# The volume per atom, density and formation energy of crystals of space group C2/m

For 9 crystals of space group C2/m, we calculated the volume per atom, density and formation energy with MACE-MPA-0, using MACE. The results are collected in the table that follows.

```
crystal     volume per atom (Å³)  density (g/cm³)  formation energy (eV/atom)
Cd2SeS                     22.29              6.3                       -0.50
MgZn2Cd2S5                 18.62              4.8                       -0.66
YInCu2O4                   15.19              5.4                       -1.86
Co3Pd2                     12.98             10.0                        0.07
Mg2Sn3O8                   12.90              5.3                       -2.09
Co2Ir                      12.39             13.9                        0.05
NiCu2                      11.61              8.9                        0.02
Hf2Ge3O10                  11.06              7.4                       -2.24
Si3SnO8                     9.11              5.0                       -2.45
```

Crystals with a higher formation energy tend to have a higher density as well. Compare MgZn2Cd2S5 and Hf2Ge3O10: the formation energy is higher for MgZn2Cd2S5 (-0.66 eV/atom, against -2.24 eV/atom), while the density is lower (4.8 g/cm³, against 7.4 g/cm³). The 4 crystals that contain oxygen have a mean formation energy of -2.16 eV/atom, while the rest average -0.20 eV/atom. No crystal here exceeds Co3Pd2 in formation energy, which reaches 0.07 eV/atom, and none falls below Si3SnO8, at -2.45 eV/atom.